## Volume per atom, density and minimum direct gap for a set of crystals that contain tin

The table lists the volume per atom, density and minimum direct gap of 21 crystals that contain tin, calculated with r2SCAN in VASP 6.6.1. Only the mean atomic mass is taken from the formula. The calculations do not supply it.

| crystal | volume per atom (Å³) | density (g/cm³) | mean atomic mass (u) | minimum direct gap (eV) |
|---|---|---|---|---|
| Si2Ge3Sn (Pmn2_1) | 23.6 | 4.606 | 65.5 | 0.25 |
| ZnSnO2 (I4_1/amd) | 13.4 | 6.715 | 54.0 | 0.27 |
| Si4Sn (I-4m2) | 22.7 | 3.381 | 46.2 | 0.38 |
| Si2Ge2Sn (Cm) | 23.8 | 4.472 | 64.0 | 0.75 |
| Cd2Ag4GeSnS8 (Pm) | 23.8 | 4.822 | 69.0 | 0.89 |
| ZnAg2SnS4 (I-4) | 22.9 | 4.779 | 66.0 | 0.95 |
| Sc2ZnSnN4 (Pm) | 14.0 | 4.886 | 41.3 | 1.28 |
| Zn2CdSnTe2Se2 (Cmm2) | 29.8 | 5.407 | 96.9 | 1.45 |
| CdSnO3 (Pnma) | 12.2 | 7.591 | 55.8 | 1.56 |
| Ge5SnN8 (R-3m) | 10.5 | 6.716 | 42.4 | 1.76 |
| GeSnO4 (P-42_1m) | 10.7 | 6.604 | 42.6 | 1.78 |
| KSn2I5 (I4/mcm) | 40.1 | 4.712 | 113.9 | 1.87 |
| ZnSn2O3 (C2/m) | 16.2 | 5.983 | 58.5 | 1.99 |
| SiSn3C4 (P-43m) | 14.4 | 6.214 | 54.0 | 2.01 |
| CaSn2O5 (Cmcm) | 14.3 | 5.172 | 44.7 | 2.26 |
| SnO2 (I4_1/amd) | 13.6 | 6.139 | 50.2 | 2.71 |
| NbSn2BiO6 (Amm2) | 16.6 | 6.362 | 63.5 | 2.78 |
| SnO2 (Cc) | 22.3 | 3.740 | 50.2 | 2.83 |
| Hf2SnPb3O9 (Amm2) | 14.1 | 9.768 | 82.8 | 3.38 |
| Hf2SnPb3O9 (Cm) | 14.1 | 9.754 | 82.8 | 3.52 |
| Sr2ZrSnO6 (Fm-3m) | 13.9 | 5.766 | 48.1 | 4.98 |

Of these, Hf2SnPb3O9 (Amm2) has the highest density (9.768 g/cm³) and Si4Sn the lowest density (3.381 g/cm³). As a tendency, the density is lower where the volume per atom is larger. Zn2CdSnTe2Se2 breaks this tendency: its volume per atom is larger than that of SnO2 (Cc) (29.8 Å³ against 22.3 Å³), yet its density is higher (5.407 g/cm³ against 3.740 g/cm³). Density is mean atomic mass over volume per atom. For Zn2CdSnTe2Se2 the volume per atom is larger than for SnO2 (Cc), but the mean atomic mass, 96.9 u against 50.2 u, is larger by more, so Zn2CdSnTe2Se2 is the denser. For the 11 crystals that contain oxygen, the mean density is 6.690 g/cm³. For the rest it is 5.000 g/cm³. Such calculations leave open whether every crystal here can be made. Some exist only on paper.